## Overview of maximum zone-centre phonon frequency without LO shift, density of states near the Fermi level, minimum optical phonon frequency and density in crystals of space group P2_13

The table lists the maximum zone-centre phonon frequency without LO shift, density of states near the Fermi level, minimum optical phonon frequency and density of 8 crystals of space group P2_13, calculated with PBE in VASP 6.6.1.

| crystal | max. phonon at Γ, no LO shift (cm⁻¹) | DOS within 0.2 eV of the Fermi level (states/eV per atom) | min. optical phonon at Γ (cm⁻¹) | density (g/cm³) |
|---|---|---|---|---|
| AlPt | 329 | 0.2 | 91.52 | 12.422 |
| PtSi | 289 | 0.2 | 51.24 | 12.170 |
| AlAg | 262 | 0.2 | 54.82 | 6.542 |
| PtGe | 180 | 0.3 | 39.55 | 13.223 |
| PdSi | 255 | 0.3 | 65.55 | 7.684 |
| NiSi | 367 | 0.3 | 112.03 | 6.248 |
| MnSi | 463 | 0.6 | 207.88 | 5.984 |
| AlCo | 403 | 0.8 | 137.70 | 5.893 |

- The minimum optical phonon frequency mostly decreases as the density increases, with some exceptions.
- Compare AlPt and AlAg: the density is 12.422 g/cm³ for AlPt and 6.542 g/cm³ for AlAg, so AlPt has the higher density. Its minimum optical phonon frequency is nevertheless higher, at 91.52 cm⁻¹ against 54.82 cm⁻¹.
- A mean density of 12.605 g/cm³ is found for the 3 crystals that contain platinum. The other crystals average 6.470 g/cm³.

With PBE, densities usually come out slightly too low, because the calculated volumes are slightly larger than measured.